## Crystals that contain carbon: mean nearest-neighbour distance and formation energy

Below are mean nearest-neighbour distance and formation energy for 10 crystals that contain carbon. Every value comes from r2SCAN calculations done in GPAW 26.7.0.

\begin{tabular}{lrrr}
\hline
crystal & structure & mean nearest-neighbour distance (Å) & formation energy (eV/atom) \\
\hline
TaNbC & P-3m1 & 2.19 & -0.681 \\
Ta3MoC4 & Pm-3m & 2.22 & -0.521 \\
LaLuB4C4 & P4/m & 1.77 & -0.509 \\
ZrWC2 & P-6m2 & 2.22 & -0.501 \\
TiSi5C6 & P3m1 & 1.90 & -0.275 \\
NbW2C3 & P6\_3/mmc & 2.09 & -0.160 \\
WMoSi2C4 & P3m1 & 1.92 & 0.134 \\
Al2PbC2 & P-3m1 & 2.21 & 0.292 \\
Si6GeSn2PbC6 & Pm & 1.98 & 0.374 \\
TaSiC & P3\_212 & 2.32 & 0.444 \\
\hline
\end{tabular}

Of all entries, TaSiC comes out with the largest mean nearest-neighbour distance (2.32 Å) and LaLuB4C4 with the smallest mean nearest-neighbour distance (1.77 Å). Knowing the mean nearest-neighbour distance of a crystal here says little about its formation energy. A pair worth recording: ZrWC2 and Al2PbC2, nearly matched in mean nearest-neighbour distance (2.22 Å, 2.21 Å) but clearly apart in formation energy (-0.501 eV/atom, 0.292 eV/atom).